Unnamed-code calculations with r2SCAN gave the volume per atom and density of the 15 crystals that contain silicon tabulated below. The formula, not the calculation, gives the mean atomic mass.

```
crystal      structure  mean atomic mass (u)  volume per atom (Å³)  density (g/cm³)
SiO2          P4_32_12                  20.0                14.324            2.322
Si7Ge               Cm                  33.7                20.443            2.733
SrSi2           P6/mmm                  47.9                22.707            3.505
Si3Sn             C2/m                  50.7                23.279            3.620
Si5GeSn2            Cm                  56.3                23.743            3.938
SiGe3           Pmn2_1                  61.5                22.032            4.635
Si5Sn7              C2                  80.9                28.307            4.749
TiNbSi4           Amm2                  42.2                14.517            4.825
Sr2SiGeO6        Fm-3m                  37.2                10.367            5.958
HfVSi4            Amm2                  57.0                14.546            6.503
Nb3Si            Pm-3n                  76.7                16.563            7.690
VW2Si4Ge2           Cm                  75.1                13.716            9.096
W4Si7Ge           Amm2                  83.7                13.617           10.209
NiPd2Ir5Si8         Cm                  91.1                14.101           10.726
HfWSiC            Pmmm                 100.6                14.370           11.626
```

As a rule, the mean atomic mass is higher where the density is higher. Sr2SiGeO6 is an exception: its density is higher than that of Si5GeSn2 (5.958 g/cm³ against 3.938 g/cm³), yet its mean atomic mass is lower (37.2 u against 56.3 u). Compared with Sr2SiGeO6, Si5GeSn2 has heavier atoms yet a lower density. The cause is its larger volume per atom, 23.743 Å³ against 10.367 Å³. Of the crystals, 3 contain tungsten. Their mean density is 10.310 g/cm³, against 5.100 g/cm³ for the rest. The density is highest for HfWSiC and lowest for SiO2, at 11.626 g/cm³ and 2.322 g/cm³. With almost equal density, 4.749 g/cm³ for Si5Sn7 and 4.825 g/cm³ for TiNbSi4, the two differ clearly in mean atomic mass: 80.9 u against 42.2 u.